### Computed density, minimum optical phonon frequency and effective electron mass for crystals that contain scandium

Calculated with PBE in VASP 6.6.1, the density, minimum optical phonon frequency and effective electron mass of 12 crystals that contain scandium are collected in the table below. Unlike the other columns, the mean atomic mass comes from the formula rather than from the calculations.

| crystal | structure | density (g/cm³) | mean atomic mass (u) | min. optical phonon at Γ (cm⁻¹) | electron mass (mₑ) |
|---|---|---|---|---|---|
| ScAl3N4 | P-43m | 3.253 | 22.7 | 268 | 0.7 |
| LaScAl2O6 | P-3m1 | 4.575 | 33.4 | 104 | 0.4 |
| ScGa3O6 | P-3m1 | 5.268 | 35.0 | 95 | 0.3 |
| Sc5InN6 | P2/m | 4.973 | 35.3 | 121 | 0.3 |
| Sc3AlIn2N6 | C2/m | 5.678 | 39.6 | 111 | 0.6 |
| ScInO3 | R3c | 5.464 | 41.6 | 135 | 0.4 |
| YSc2InN4 | Cmmm | 5.688 | 43.7 | 108 | 0.3 |
| ScTaGe2O6 | Fm-3m | 5.912 | 46.7 | -253 | 0.3 |
| ScIn3O6 | P-3m1 | 5.905 | 48.5 | -63 | 0.2 |
| ScGa2InS6 | P-3m1 | 3.804 | 49.2 | -84 | 0.2 |
| RbScCdN2 | P-4m2 | 4.119 | 54.2 | 41 | 0.3 |
| LuScIn2N4 | Cm | 8.163 | 63.2 | 99 | 0.1 |

The highest minimum optical phonon frequency in the table belongs to ScAl3N4 (268 cm⁻¹), the lowest to ScTaGe2O6 (-253 cm⁻¹). Crystals with a larger effective electron mass mostly have a higher minimum optical phonon frequency as well.

An exception is ScTaGe2O6 against LuScIn2N4: ScTaGe2O6 has the larger effective electron mass of the two (0.3 mₑ against 0.1 mₑ), yet its minimum optical phonon frequency of -253 cm⁻¹ is lower than that of LuScIn2N4 (99 cm⁻¹). On average, the minimum optical phonon frequency is 161 cm⁻¹ for the 3 crystals that contain aluminium and 22 cm⁻¹ for the rest.

Negative entries in the phonon table stand for imaginary frequencies. Where one appears, the structure is not stable in the form considered.